# The minimum optical phonon frequency, longitudinal speed of sound and elastic constant C33 of crystals that contain fluorine

Calculations with SevenNet 0.13.0 at the SevenNet-0 level furnish the minimum optical phonon frequency, longitudinal speed of sound and elastic constant C33 of the 10 crystals that contain fluorine collected in the following table.

| crystal | min. optical phonon at Γ (cm⁻¹) | longitudinal speed of sound (km/s) | C33 (GPa) |
|---|---|---|---|
| Cs2SnPbF6 (P4/mmm) | -183.29 | 3.5 | 76.1 |
| SrPbF4 (R-3m) | 65.30 | 4.1 | 92.3 |
| PrYO2F2 (R3m) | 109.59 | 5.8 | 172.1 |
| RbNaBeF4 (P6_3) | 42.96 | 3.7 | 46.4 |
| MgMn2F6 (P-3m1) | 101.59 | 5.6 | 116.9 |
| Cu2PF (P-4m2) | 40.86 | 4.6 | 252.5 |
| ThCs2F6 (P-62m) | 29.48 | 3.3 | 94.7 |
| LiTlF4 (R-3m) | -163.23 | 3.5 | 73.3 |
| Zn2SnF6 (P-62m) | 71.83 | 4.5 | 97.7 |
| Pb2ClF3 (R3m) | 37.43 | 2.9 | 51.2 |

The elastic constant C33 ranges from 46.4 GPa for RbNaBeF4 to 252.5 GPa for Cu2PF. There is a general tendency for the longitudinal speed of sound to be higher in those crystals whose elastic constant C33 is higher. Compare ThCs2F6 with RbNaBeF4: the elastic constant C33 is higher for ThCs2F6 (94.7 GPa, against 46.4 GPa), whereas the longitudinal speed of sound is lower (3.3 km/s, against 3.7 km/s). In the table of phonon frequencies, a negative value denotes an imaginary frequency, which indicates that the structure is not stable in this form.